Crystals of space group P-31m: band gap, density and volume per atom

The table below gives the band gap, density and volume per atom of 20 crystals of space group P-31m. I calculated all values with r2SCAN+rVV10 in VASP 6.6.1.

```
crystal	band gap (eV)	density (g/cm³)	volume per atom (Å³)
HgAs2O6	1.4	7.2	11.4
PbSb2O6	2.5	6.9	14.5
TlGeTe3	0.0	6.8	32.1
ZrHf2Se6	0.7	6.7	25.4
PbAs2O6	2.9	6.6	12.6
NiSb2O6	1.9	6.5	11.3
AlPbTe3	0.0	6.5	31.6
Pt2SnS6	1.5	6.2	21.0
InGeTe3	0.7	5.9	32.0
NiAs2O6	2.6	5.8	9.6
GaGeTe3	0.3	5.8	30.0
GeSn2Se6	0.6	5.7	25.3
BiI3	2.6	5.7	43.2
InSiTe3	0.6	5.6	31.4
AlGeTe3	1.3	5.4	29.9
BiBr3	2.9	5.3	35.0
Hf2TiS6	0.8	5.2	21.3
TiMo2S6	0.0	4.4	18.1
TiV2S6	0.0	3.5	18.1
Mg2CdCl6	4.9	3.0	22.8
```

The density is highest for HgAs2O6 and lowest for Mg2CdCl6, with values of 7.2 g/cm³ and 3.0 g/cm³. The density does not follow the volume per atom in any evident way here.

In a crystal, density follows from two quantities: the mean atomic mass and the volume per atom, the first divided by the second. With u and Å³ as units, multiplication by 1.6605 converts this to g/cm³. For AlGeTe3 5.4 g/cm³, GaGeTe3 5.8 g/cm³, InGeTe3 5.9 g/cm³, TlGeTe3 6.8 g/cm³, which varies only one element down a group of the periodic table, the density rises from each member to the next. The 3 crystals that contain titanium have a mean density of 4.4 g/cm³, and the others one of 6.0 g/cm³.